## Results for crystals that contain phosphorus: transverse speed of sound, mean nearest-neighbour distance, maximum zone-centre phonon frequency without LO shift and elastic constant C11

With PET-OMAD-S in UPET, the transverse speed of sound, mean nearest-neighbour distance, maximum zone-centre phonon frequency without LO shift and elastic constant C11 were calculated for 9 crystals that contain phosphorus, and the table collects the results.

| crystal | transverse speed of sound (km/s) | mean nearest-neighbour distance (Å) | max. phonon at Γ, no LO shift (cm⁻¹) | C11 (GPa) |
|---|---|---|---|---|
| Al5As2PN2 (R3m) | 3.14 | 2.13 | 692.6 | 124 |
| Ta2PC (P6_3/mmc) | 3.26 | 2.29 | 638.3 | 367 |
| GaSbP6 (R3m) | 2.82 | 2.31 | 389.5 | 133 |
| AlIn4P5 (R3m) | 2.73 | 2.49 | 426.9 | 118 |
| In4AsP3 (R3m) | 2.45 | 2.55 | 323.7 | 110 |
| In5As4P (R3m) | 2.18 | 2.61 | 309.8 | 97 |
| Al2In2Sb3P (R3m) | 2.12 | 2.61 | 404.2 | 80 |
| SrLiP (P6_3/mmc) | 3.30 | 2.74 | 411.1 | 101 |
| KSnP (P6_3mc) | 2.19 | 2.81 | 302.3 | 56 |

Crystals with a higher elastic constant C11 tend to have a higher transverse speed of sound as well. An exception is GaSbP6: its elastic constant C11 is higher than that of SrLiP (133 GPa against 101 GPa), yet its transverse speed of sound is lower (2.82 km/s against 3.30 km/s). Averaged over the 4 crystals that contain indium, the transverse speed of sound is 2.37 km/s, against 2.94 km/s for the rest. The transverse speed of sound of SrLiP, 3.30 km/s, is the highest in the table, and that of Al2In2Sb3P, 2.12 km/s, is the lowest.